**Calculated volume per atom and lattice parameter b of crystals of space group Pmmm that contain platinum**

This table collects our PBEsol results for the volume per atom and lattice parameter b of 6 crystals of space group Pmmm that contain platinum. We run all calculations in CP2K.

```
crystal      volume per atom (Å³)   b (Å)
Fe2NiPt                      12.3  3.6189
NiCu7Ag2Pt2                  13.0  3.8151
AlFePtRh                     13.6  4.0013
Ti4Al7Pt                     15.5  3.9379
PtGe3S4                      18.2  5.2744
Pt3PbS4                      21.0  3.5553
```

In this table, volume per atom and lattice parameter b show no clear relation. Pt3PbS4 gives the smallest lattice parameter b we find in this table, 3.5553 Å, while PtGe3S4 gives the largest lattice parameter b, 5.2744 Å.